SIESTA 5.4.2 calculations with LDA gave the Poisson's ratio and Young's modulus of the 11 crystals with the zinc-blende structure in the table.

| crystal | Poisson's ratio | Young's modulus (GPa) |
|---|---|---|
| BP | 0.14 | 367 |
| CdSe | 0.38 | 44 |
| HgTe | 0.37 | 43 |
| MgS | 0.36 | 48 |
| GaN | 0.26 | 277 |
| InBi | 0.33 | 42 |
| InAs | 0.30 | 72 |
| CuCl | 0.44 | 26 |
| AlSb | 0.27 | 78 |
| CuBr | 0.42 | 29 |
| GaSb | 0.25 | 80 |

The Poisson's ratio ranges from 0.14 for BP to 0.44 for CuCl. In this table, a higher Young's modulus usually comes with a lower Poisson's ratio. Not every pair fits. Although the Young's modulus of CdSe is higher than that of InBi (44 GPa, 42 GPa), its Poisson's ratio, 0.38, is higher than the 0.33 of InBi.